## The ionisation energy, band gap and electron affinity of films with (001) faces

This step of the workflow collects the ionisation energy, band gap and electron affinity of 7 films with (001) faces, each calculated with HSE03 using VASP 6.6.1. Before these calculations, the structures had been relaxed with a different method, r2SCAN.

| crystal | crystal structure | film | ionisation energy (eV) | band gap (eV) | electron affinity (eV) |
|---|---|---|---|---|---|
| YbTe(001) | rock salt | 6.2 Å | 5.33 | 2.497 | 2.834 |
| BiVO4(001) | I4_1/a | 5.8 Å | 8.02 | 3.704 | 4.318 |
| AlSiP3(001) | Pnma | 12.1 Å | 5.36 | 0.829 | 4.527 |
| Si(001) | Ia-3 | 10.0 Å, H-capped | 4.54 | 0.808 | 3.731 |
| InAs(001) | Pa-3 | 3.8 Å | 5.63 | 2.188 | 3.444 |
| NbInO4(001) | P2/c | 10.3 Å | 7.65 | 3.880 | 3.771 |
| GaAs(001) | Pa-3 | 10.6 Å | 5.04 | 1.059 | 3.978 |

Across most of the table, the crystals with a larger band gap are also the ones with a higher ionisation energy. AlSiP3(001) and YbTe(001) are one counterexample. The band gap of YbTe(001) (2.497 eV) is larger than that of AlSiP3(001) (0.829 eV), but the ionisation energy of YbTe(001) (5.33 eV) is lower than that of AlSiP3(001) (5.36 eV). Of the crystals in the table, BiVO4(001) has the highest ionisation energy, at 8.02 eV, and Si(001) has the lowest, at 4.54 eV.